**Calculated density of states near the Fermi level and maximum atomic spin moment of point defects in crystals that contain cobalt**

For each of 8 point defects in crystals that contain cobalt, the file records the density of states near the Fermi level and maximum atomic spin moment as calculated with PBE using VASP.

```
crystal      crystal structure                                            defect  DOS within 0.4 eV of the Fermi level (states/eV per atom)  max. spin moment of an atom (μB)
Al6Co3AgRu2              P-3m1                                          5.56% Cd                                                      0.504                              0.57
Co3RuSi4                    R3                                          6.25% Bi                                                      0.512                              0.34
CoSe2                     Pa-3                                          12.5% Te                                                      0.595                              0.89
CaCo2P2                 I4/mmm                Co-on-P antisite, cell of 25 atoms                                                      0.752                              0.79
Co8Si3Ge                    Pm                  O interstitial, cell of 25 atoms                                                      0.893                              0.96
Co3Ge2                   P-6m2                        As-doped, cell of 30 atoms                                                      1.046                              0.95
Co                         hcp  6.25% Fe, −3% biaxial strain in the (0001) plane                                                      1.047                              2.50
CoRh                   WC type                      Co vacancy, cell of 35 atoms                                                      1.264                              1.95
```

The values of density of states near the Fermi level span from 0.504 states/eV per atom (Al6Co3AgRu2 with 5.56% Cd) up to 1.264 states/eV per atom (the Co vacancy in CoRh). In most cases, the entries with a higher density of states near the Fermi level are also those with a larger maximum atomic spin moment.

One counter-example is Co3RuSi4 with 6.25% Bi, whose density of states near the Fermi level of 0.512 states/eV per atom is higher than the 0.504 states/eV per atom of Al6Co3AgRu2 with 5.56% Cd. Even so, its maximum atomic spin moment is smaller, at 0.34 μB compared with 0.57 μB. As-doped Co3Ge2 (1.046 states/eV per atom) and Co with 6.25% Fe (1.047 states/eV per atom) are almost matched in density of states near the Fermi level, yet their maximum atomic spin moment differs noticeably, at 0.95 μB and 2.50 μB respectively.